Density and mean nearest-neighbour distance of crystals of space group P3m1 that contain carbon from calculation

The table below gives the density and mean nearest-neighbour distance for 9 crystals of space group P3m1 that contain carbon. All values were obtained from PBE calculations carried out in Quantum ESPRESSO.

| crystal | density (g/cm³) | mean nearest-neighbour distance (Å) |
|---|---|---|
| VInSnC | 6.16 | 2.1591 |
| Ta3NbC2N2 | 10.47 | 2.0449 |
| NbGaC2 | 5.63 | 2.0297 |
| Zr3Si5C8 | 4.18 | 1.9551 |
| TaSi5C6 | 4.89 | 1.9171 |
| NbSi5C6 | 3.80 | 1.9159 |
| Si3GeC4 | 3.90 | 1.9050 |
| VSi5C6 | 3.41 | 1.8985 |
| Si2SnC3 | 4.57 | 1.8364 |

For the majority of entries, a crystal whose density is higher than that of another also has a larger mean nearest-neighbour distance. Comparing Si2SnC3 and NbSi5C6 shows a deviation from this behaviour, since Si2SnC3 combines a higher density (4.57 g/cm³ against 3.80 g/cm³) with a mean nearest-neighbour distance that is smaller (1.8364 Å against 1.9159 Å). Each step down the group in the series VSi5C6 1.8985 Å, NbSi5C6 1.9159 Å, TaSi5C6 1.9171 Å is accompanied by an increase in the mean nearest-neighbour distance. The calculated densities are expected to be slightly too low, since PBE usually gives volumes slightly larger than measured.